For 18 silicon-doped crystals that contain arsenic, the substitution energy, distance to the site's neighbours and change in volume per atom given here come from PET-OMat-S calculations run in UPET 0.3.1.

```json
[
  {"crystal": "B6AsP5", "crystal structure": "Cm", "defect": "Si-doped, cell of 36 atoms", "substitution energy (eV)": 1.355, "mean distance to neighbours (Å)": 2.02, "change in volume (%)": 0.62},
  {"crystal": "Na3AsS4", "crystal structure": "I-43m", "defect": "Si-doped, cell of 32 atoms", "substitution energy (eV)": -1.166, "mean distance to neighbours (Å)": 2.15, "change in volume (%)": -0.67},
  {"crystal": "Ga3AsP2", "crystal structure": "P3m1", "defect": "Si-doped, cell of 24 atoms", "substitution energy (eV)": 1.366, "mean distance to neighbours (Å)": 2.39, "change in volume (%)": 0.82},
  {"crystal": "Ga2InAs2P", "crystal structure": "P3m1", "defect": "Si-doped, cell of 24 atoms", "substitution energy (eV)": 1.089, "mean distance to neighbours (Å)": 2.39, "change in volume (%)": -0.22},
  {"crystal": "GaIn2As2P", "crystal structure": "P3m1", "defect": "Si-doped, cell of 24 atoms", "substitution energy (eV)": 0.412, "mean distance to neighbours (Å)": 2.40, "change in volume (%)": -2.22},
  {"crystal": "Al6AsP5", "crystal structure": "Cm", "defect": "Si-doped, cell of 36 atoms", "substitution energy (eV)": 2.332, "mean distance to neighbours (Å)": 2.41, "change in volume (%)": 1.03},
  {"crystal": "AlAs", "crystal structure": "wurtzite", "defect": "Si-doped, cell of 48 atoms", "substitution energy (eV)": 1.304, "mean distance to neighbours (Å)": 2.42, "change in volume (%)": -0.23},
  {"crystal": "AlGa2As3", "crystal structure": "Cm", "defect": "Si-doped, cell of 24 atoms", "substitution energy (eV)": 1.304, "mean distance to neighbours (Å)": 2.44, "change in volume (%)": -0.05},
  {"crystal": "InAs", "crystal structure": "zinc blende", "defect": "Si-doped, cell of 32 atoms", "substitution energy (eV)": 0.677, "mean distance to neighbours (Å)": 2.45, "change in volume (%)": -1.52},
  {"crystal": "FeNiAs4", "crystal structure": "R-3m", "defect": "Si-doped, cell of 24 atoms", "substitution energy (eV)": -0.041, "mean distance to neighbours (Å)": 2.45, "change in volume (%)": -0.90},
  {"crystal": "Ga3Sb2As", "crystal structure": "I-4m2", "defect": "Si-doped, cell of 30 atoms", "substitution energy (eV)": 0.840, "mean distance to neighbours (Å)": 2.45, "change in volume (%)": -0.70},
  {"crystal": "Al2SbAs", "crystal structure": "Cm", "defect": "Si-doped, cell of 24 atoms", "substitution energy (eV)": 1.456, "mean distance to neighbours (Å)": 2.48, "change in volume (%)": 0.02},
  {"crystal": "GaInAsP", "crystal structure": "I2_12_12_1", "defect": "Si-doped, cell of 32 atoms", "substitution energy (eV)": 1.225, "mean distance to neighbours (Å)": 2.48, "change in volume (%)": -0.29},
  {"crystal": "AlIn5As2P4", "crystal structure": "P3m1", "defect": "Si-doped, cell of 48 atoms", "substitution energy (eV)": 1.361, "mean distance to neighbours (Å)": 2.56, "change in volume (%)": -0.16},
  {"crystal": "TaAs", "crystal structure": "I4_1md", "defect": "Si-doped, cell of 36 atoms", "substitution energy (eV)": 0.581, "mean distance to neighbours (Å)": 2.60, "change in volume (%)": -0.18},
  {"crystal": "Hf3As2S3", "crystal structure": "P-62m", "defect": "Si-doped, cell of 24 atoms", "substitution energy (eV)": 1.375, "mean distance to neighbours (Å)": 2.86, "change in volume (%)": -0.25},
  {"crystal": "Mg4PbAs2P2", "crystal structure": "P4/mmm", "defect": "Si-doped, cell of 36 atoms", "substitution energy (eV)": 1.007, "mean distance to neighbours (Å)": 3.11, "change in volume (%)": -0.13},
  {"crystal": "La6GaAs", "crystal structure": "P4/mmm", "defect": "Si-doped, cell of 32 atoms", "substitution energy (eV)": 1.001, "mean distance to neighbours (Å)": 3.41, "change in volume (%)": 0.10}
]
```

In general, the change in volume per atom is larger where the substitution energy is higher. The tendency does not hold for Si-doped Hf3As2S3 and Si-doped La6GaAs. With a higher substitution energy (1.375 eV against 1.001 eV), Si-doped Hf3As2S3 still has a smaller change in volume per atom (−0.25 % against 0.10 %). The mean change in volume per atom is −0.88 % for the 5 crystals that contain indium and −0.04 % for all others. Si-doped Al6AsP5 has the largest change in volume per atom in the table (1.03 %), and Si-doped GaIn2As2P has the smallest change in volume per atom (−2.22 %). The defects are neutral, and their energies are for atoms exchanged with the pure elements.